Below are the ionisation energy and electron affinity of 10 films with (11-20) faces. All values come from calculations with LDA in VASP.

| crystal | crystal structure | film | ionisation energy (eV) | electron affinity (eV) |
|---|---|---|---|---|
| SnC(11-20) | wurtzite | 5.3 Å, H-capped | 5.2 | 2.3 |
| Y2ScInN4(11-20) | R-3m | 6.7 Å | 3.8 | 2.8 |
| NaLuS2(11-20) | R-3m | 7.6 Å | 5.3 | 2.9 |
| Li3Sb(11-20) | P6_3/mmc | 11.4 Å | 4.4 | 3.8 |
| NaNbSeS(11-20) | P-6m2 | 8.5 Å | 3.9 | 3.8 |
| SnPbTe2(11-20) | R-3m | 4.5 Å | 4.7 | 4.0 |
| Zn2CdTe3(11-20) | P3m1 | 6.5 Å | 5.4 | 4.0 |
| ZnCdSe2(11-20) | P3m1 | 6.1 Å | 6.0 | 4.1 |
| Al2AsP(11-20) | P3m1 | 7.8 Å | 5.9 | 4.1 |
| Ga3AsP2(11-20) | P3m1 | 7.7 Å | 5.4 | 4.4 |

Crystals with a larger electron affinity mostly have a higher ionisation energy as well. The tendency does not hold for NaNbSeS(11-20) and SnC(11-20). Of the two, NaNbSeS(11-20) has the larger electron affinity (3.8 eV against 2.3 eV), while its ionisation energy is lower: 3.9 eV against 5.2 eV.